For this entry we calculated the maximum atomic spin moment, degree of spin polarisation near the Fermi level and density of states near the Fermi level of 11 crystals of space group C2/m that contain oxygen, using PBEsol as implemented in VASP 6.6.1.

```
crystal    max. spin moment of an atom (μB)  degree of spin polarisation (%)  DOS within 0.2 eV of the Fermi level (states/eV per atom)
Na2CoNiO4                             0.813                             98.8                                                       0.36
V2FeO6                                3.521                            100.0                                                       0.48
Sr2HfRuO6                             1.381                             92.7                                                       0.27
LiNiO2                                0.709                             99.1                                                       0.36
CoRuBi2O6                             0.655                              0.4                                                       0.55
Ca2HfRuO6                             1.389                             98.8                                                       0.30
Ca2ScRuO6                             1.875                             40.6                                                       0.17
Sr2ScRuO6                             1.790                             40.7                                                       0.25
Al2FeRuO6                             2.026                             22.0                                                       0.68
MgCo3O4                               2.567                             89.0                                                       0.76
CrCo2CuO4                             3.291                             15.4                                                       0.24
```

Plotting the density of states near the Fermi level against the degree of spin polarisation near the Fermi level for this set gives no clear pattern. No crystal in the table has a density of states near the Fermi level above that of MgCo3O4 (0.76 states/eV per atom) or below that of Ca2ScRuO6 (0.17 states/eV per atom).